Here are 7 crystals of three elements with their elastic constant C44, Poisson's ratio, elastic constant C11 and elastic constant C12. None of these numbers were measured. They come from PBEsol+D3(BJ) calculations run in VASP.

```
crystal,C44 (GPa),Poisson's ratio,C11 (GPa),C12 (GPa)
ZnCd3S4 (P-43m),29.21,0.372,85.64,63
CuInS2 (P-4m2),34.11,0.362,129.88,48
ZnCd3Te4 (P-43m),22.33,0.354,61.23,43
InCuSe2 (P-4m2),30.30,0.359,106.66,42
ZnBeS2 (P-4m2),61.80,0.282,162.58,39
Sr3BiN (Pm-3m),40.89,0.175,115.77,21
Sr3BiP (Pm-3m),16.33,0.215,98.45,5
```

Crystals with a higher elastic constant C44 mostly have a higher elastic constant C11 as well. The rule is not strict, though. ZnCd3S4 and Sr3BiP go against the trend. The elastic constant C44 is 29.21 GPa for ZnCd3S4 and 16.33 GPa for Sr3BiP. But the elastic constant C11 is 85.64 GPa for ZnCd3S4 and 98.45 GPa for Sr3BiP, so it is lower for ZnCd3S4. On average, the elastic constant C11 is 126.03 GPa for the 3 crystals that contain sulfur, and 95.53 GPa for the others.